Calculated band gap and net spin moment per atom of crystals that contain oxygen

The table below summarises the band gap and net spin moment per atom of 9 crystals that contain oxygen. All values were obtained from r2SCAN calculations performed in VASP 6.6.1.

```
crystal             band gap (eV)  net moment per atom (μB)
Gd2CuO4 (I4/mmm)              0.0                     2.020
LaFe3B4O12 (R32)              1.5                     0.750
MnZnC2O6 (R-3)                3.2                     0.500
TiV3O8 (C222)                 0.0                     0.250
Ba3Ta2CoO9 (P-3m1)            0.0                     0.200
HfVO4 (Pmc2_1)                0.2                     0.167
Ti3WO8 (C2/m)                 0.0                     0.165
Ti3WO8 (Immm)                 0.0                     0.164
Al2CuO4 (Imma)                0.6                     0.143
```

Values of the net spin moment per atom range from 0.143 μB for Al2CuO4 to 2.020 μB for Gd2CuO4. For the crystals listed, knowledge of the net spin moment per atom gives little indication of the band gap.